The workflow computed band gap, density and mean nearest-neighbour distance for 10 crystals of space group R-3 that contain oxygen. It used optB88-vdW as the method and CP2K 2026.2 as the program. The results are collected in the following table.

| crystal | band gap (eV) | density (g/cm³) | mean nearest-neighbour distance (Å) |
|---|---|---|---|
| ZnPbO3 | 0.000 | 8.2 | 2.09 |
| Sr2TaBiO6 | 2.565 | 7.3 | 2.13 |
| HfSnO3 | 2.486 | 6.5 | 2.10 |
| ZnSnO3 | 1.213 | 6.4 | 2.05 |
| ZnGeO3 | 2.035 | 6.0 | 1.92 |
| MoTe3O12 | 1.164 | 5.4 | 1.97 |
| TiZnO3 | 3.049 | 5.0 | 1.91 |
| LiNbO3 | 3.833 | 4.3 | 1.95 |
| CaSnB2O6 | 3.726 | 4.1 | 1.56 |
| CaMgC2O6 | 5.210 | 2.8 | 1.49 |

- The mean nearest-neighbour distance ranges from 1.49 Å for CaMgC2O6 to 2.13 Å for Sr2TaBiO6.
- Sorting by density gives a rough picture of the mean nearest-neighbour distance. Crystals with a higher density mostly also have a larger mean nearest-neighbour distance.
- ZnPbO3 and Sr2TaBiO6 are an example of an exception. Although the density of ZnPbO3 is higher, at 8.2 g/cm³ against 7.3 g/cm³, its mean nearest-neighbour distance is smaller, at 2.09 Å against 2.13 Å.
- Going down the group in the series ZnGeO3 1.92 Å, ZnSnO3 2.05 Å, ZnPbO3 2.09 Å, the mean nearest-neighbour distance increases at every step.